For 9 crystals of space group I-4m2, the table gives the shear modulus and elastic constant C33 as PET-OMAD-S calculations in UPET yield them. The mean atomic mass does not come from the calculations but follows directly from the formula.

| crystal | shear modulus (GPa) | mean atomic mass (u) | C33 (GPa) |
|---|---|---|---|
| WMoC | 136.5 | 97.3 | 386 |
| Si9Ge | 49.4 | 32.5 | 133 |
| Si9Sn | 41.2 | 37.1 | 120 |
| Sc2SnTe4 | 27.4 | 102.7 | 117 |
| Al2InP3 | 36.1 | 43.6 | 107 |
| GaIn2P3 | 34.2 | 65.4 | 102 |
| Ga2InAsP2 | 34.4 | 65.2 | 100 |
| Al2InAs3 | 30.3 | 65.6 | 88 |
| Al2InSb3 | 25.0 | 89.0 | 68 |

The table shows a tendency for the shear modulus to increase along with the elastic constant C33. Sc2SnTe4 and Ga2InAsP2 run against this trend: Sc2SnTe4 has the higher elastic constant C33 (117 GPa against 100 GPa), yet its shear modulus is lower, 27.4 GPa against 34.4 GPa. Averaged over the 5 crystals that contain indium, the elastic constant C33 comes to 93 GPa, compared with 189 GPa for the rest.